For 10 crystals of the Cu3Au type, the following table gives the elastic constant C44, shear modulus, density of states near the Fermi level and elastic constant C12 as calculated with r2SCAN+rVV10 in VASP 6.6.1.

```
crystal  C44 (GPa)  shear modulus (GPa)  DOS within 0.2 eV of the Fermi level (states/eV per atom)  C12 (GPa)
Ag3Hg           40                 26.4                                                       0.25         93
InPt3           94                 74.8                                                       0.72        194
MnPt3          127                101.2                                                       0.70        190
Ru3W           251                187.0                                                       0.84        261
CdPt3           82                 60.8                                                       0.88        195
ZrHg3           48                 29.0                                                       0.81         91
ZrCd3           60                 35.1                                                       0.75         80
GaNi3          136                 91.5                                                       0.60        173
HgPd3           61                 36.6                                                       0.94        155
HfAg3           46                 27.3                                                       1.04        113
```

Ru3W has the highest shear modulus in the table, 187.0 GPa, and Ag3Hg has the lowest, 26.4 GPa. The table shows a general tendency for the elastic constant C44 to increase along with the shear modulus, although not in every case. Compared with GaNi3, MnPt3 has a higher shear modulus, 101.2 GPa against 91.5 GPa, but an elastic constant C44 that is lower, 127 GPa against 136 GPa.